### Computed Debye temperature and shear modulus of crystals of two elements

For 12 crystals of two elements, I calculated the Debye temperature and shear modulus with SevenNet-l3i5 in SevenNet, and the results are in the table below.

```
crystal,structure,elastic Debye temperature (K),shear modulus (GPa)
TiO2,P3_121,247.8,9
NiB,CsCl type,290.5,21
LiPd,WC type,276.8,27
CuIr,C2/m,211.9,35
Pd4W,I4/m,275.3,55
Co3Pd,Imm2,359.9,59
AlNi7,I4/mmm,447.6,73
Ru4W,I4/m,346.3,86
Co5Ir,C2/m,417.1,93
MnFe6,C2/m,506.1,95
NbIr3,Cu3Au type,327.7,108
MnCo3,P4/mmm,529.5,110
```

Looking at Debye temperature, MnCo3 comes out highest at 529.5 K and CuIr lowest at 211.9 K. There is a tendency for a higher Debye temperature to come with a higher shear modulus.

AlNi7 doesn't follow this. Its Debye temperature is higher than that of NbIr3 (447.6 K against 327.7 K), yet its shear modulus, 73 GPa, is lower than the 108 GPa of NbIr3. Taking the 3 crystals that contain cobalt, the mean Debye temperature is 435.5 K, against 325.6 K for the rest.